Density of states near the Fermi level and defect formation energy across point defects in crystals that contain carbon

Here are 13 point defects in crystals that contain carbon. We calculated their density of states near the Fermi level and defect formation energy with PBEsol, using Quantum ESPRESSO 7.5.

```
crystal,crystal structure,defect,DOS within 0.4 eV of the Fermi level (states/eV per atom),defect formation energy (eV)
Ta2C,CdI2 type,"Ta interstitial, cell of 28 atoms",0.33,10.150
Zr6CN5,P2/m,"Zr vacancy (site 2 of 4), cell of 23 atoms",0.24,4.350
MgPbSeC,R3m,"C-on-Se antisite, cell of 28 atoms",0.38,3.637
Si2Ge5C5,Pm,"C-on-Si antisite (3-fold site), cell of 24 atoms",0.14,3.563
Ti2CO,R-3m,"Ti vacancy, cell of 27 atoms",0.34,3.441
TiNbAlC,P-3m1,"Ti interstitial, cell of 33 atoms",0.45,3.000
Ti5Si3C,P6_3/mcm,"C-on-Si antisite, cell of 36 atoms",0.55,2.223
Hf4C3N,R-3m,"C vacancy (site 1 of 2), cell of 31 atoms",0.20,1.979
Nb3CN2,Immm,"Nb vacancy (site 1 of 2), cell of 29 atoms",0.37,1.875
ZrHfC2,P4/nmm,"C vacancy (next to 1 Hf and 5 Zr), cell of 31 atoms",0.21,1.302
SnGeSiC,P3m1,"Sn-on-Ge antisite, cell of 36 atoms",0.11,0.975
GaMo2C,P6_3/mmc,"O interstitial, cell of 33 atoms",0.55,-0.683
TaNbCN,P3m1,"N-on-C antisite, cell of 36 atoms",0.48,-2.268
```

Which crystal has the highest defect formation energy? That's the Ta interstitial in Ta2C, at 10.150 eV. The lowest belongs to the N-on-C antisite in TaNbCN, at -2.268 eV. Sort by the density of states near the Fermi level and look at the defect formation energy. It jumps around. No clear relation.

These are neutral defects. Any atom added or removed comes from or goes to the pure element.